Computed change in volume per atom and density of states near the Fermi level for a set of point defects in crystals that contain tantalum

Using VASP at the LDA level, we have calculated the change in volume per atom and density of states near the Fermi level of 17 point defects in crystals that contain tantalum. The results are collected in the table below.

| crystal | crystal structure | defect | change in volume (%) | DOS within 0.4 eV of the Fermi level (states/eV per atom) |
|---|---|---|---|---|
| TaNbAsP | Imm2 | 20% Ti | -0.4 | 0.29 |
| TaNbN2 | Pmm2 | 25% C | 1.2 | 0.33 |
| TaNb3Co8 | P-4m2 | Ti-doped, cell of 24 atoms | -0.6 | 1.42 |
| TaWMo3P5 | P3m1 | 6.67% Se | 0.8 | 0.42 |
| TaV2N3 | P-6m2 | 8.33% O | 0.2 | 0.16 |
| HfTaC2 | R-3m | 25% Cl | 15.8 | 0.46 |
| TaMo4 | I4/m | Hf-doped, cell of 25 atoms | 0.5 | 0.52 |
| TaNbS4 | P6_3/mmc | 12.5% As | 1.9 | 0.54 |
| TaSiC2 | P3m1 | Al-doped, cell of 36 atoms | 0.9 | 0.31 |
| TaNb3CN3 | P4mm | W-doped, cell of 32 atoms | -0.3 | 0.41 |
| Ta3VSi4 | Pmm2 | 16.7% W | -0.9 | 0.48 |
| TaNbVN3 | P3m1 | S-doped, cell of 24 atoms | 3.7 | 0.18 |
| TiTaAl6 | Cmmm | Cd-doped, +1.5% biaxial strain in the (001) plane, cell of 32 atoms | 0.7 | 0.35 |
| TaCo6W | P-6m2 | 16.7% Ni, +0.75% biaxial strain in the (0001) plane | 0.3 | 0.85 |
| TiTaNbC3 | I4mm | Mo-doped, cell of 30 atoms | -0.6 | 0.33 |
| Ta2Si | I4/mcm | Ni-doped, cell of 24 atoms | -0.5 | 0.57 |
| TaNbC2 | P-6m2 | S-doped, cell of 32 atoms | 2.5 | 0.41 |

Within this set, the change in volume per atom shows no evident dependence on the density of states near the Fermi level. A mean density of states near the Fermi level of 0.27 states/eV per atom is obtained for the 4 crystals that contain nitrogen, as opposed to 0.53 states/eV per atom for the rest of the set. Across the table, the density of states near the Fermi level spans from 0.16 states/eV per atom in TaV2N3 with 8.33% O up to 1.42 states/eV per atom in Ti-doped TaNb3Co8.